For 7 crystals of space group I-4m2 that contain carbon, the table gives the band gap, lattice parameter c, formation energy and mean nearest-neighbour distance. These are calculated values, obtained with r2SCAN+rVV10 in VASP.

```
crystal  band gap (eV)   c (Å)  formation energy (eV/atom)  mean nearest-neighbour distance (Å)
Ge2Pb3C           0.00  18.254                      0.7792                                 2.56
Ge2Sn3C           0.00  17.384                      0.4485                                 2.46
Si3Ge2C           0.00  15.635                      0.2817                                 2.19
Si2CO2            3.19  12.135                     -1.7621                                 1.71
Ge2CO2            1.87  11.998                     -0.7969                                 1.84
Sn2CO2            0.57  11.658                     -0.6140                                 2.03
Ti2CO2            1.16  11.519                     -2.0099                                 1.88
```

The band gap declines steadily through Si2CO2 3.19 eV, Ge2CO2 1.87 eV, Sn2CO2 0.57 eV, where only one element changes, each time to the next one down the same group. By and large, the band gap and the mean nearest-neighbour distance move in opposite directions here: where the band gap is larger, the mean nearest-neighbour distance is usually smaller. Averaged over the 4 crystals that contain oxygen, the band gap is 1.70 eV, compared with 0.00 eV for the rest.